## Data set: degree of spin polarisation near the Fermi level and volume per atom of crystals of space group I-4m2

We calculate the degree of spin polarisation near the Fermi level and volume per atom of 18 crystals of space group I-4m2 with PBEsol, running VASP 6.6.1, and collect the results in this table. We derive the mean atomic mass from the chemical formula, not from the calculations.

```
crystal,mean atomic mass (u),degree of spin polarisation (%),volume per atom (Å³)
SmFeNiSn2,100.5,61,20.26
CsCoCuS2,63.9,48,20.24
LaCoAgSi2,72.4,41,17.37
LaCoCuGe2,81.3,37,17.18
LaCoNiGe2,80.4,11,16.80
PrMnCoSi2,62.2,28,14.78
HfCoWSi2,95.5,36,14.76
CoNi2Pt3Si3,94.0,5,14.17
MnFePt2,125.2,56,13.62
ZrMnC,52.7,7,13.25
VSbO4,39.4,66,12.45
YCoAgB2,55.5,5,12.32
NbMnC,53.3,25,12.04
ErCoCuB2,62.3,64,10.98
Na2MnNiO4,28.0,25,9.79
Li2FeNiO4,24.1,48,8.15
MnFeB2,33.1,8,7.92
MnCoB2,33.9,35,7.80
```

In these data, the degree of spin polarisation near the Fermi level does not follow the volume per atom in any clear way. Averaged over the 3 crystals that contain copper, the degree of spin polarisation near the Fermi level comes to 50 %. The other crystals give a mean of 30 %.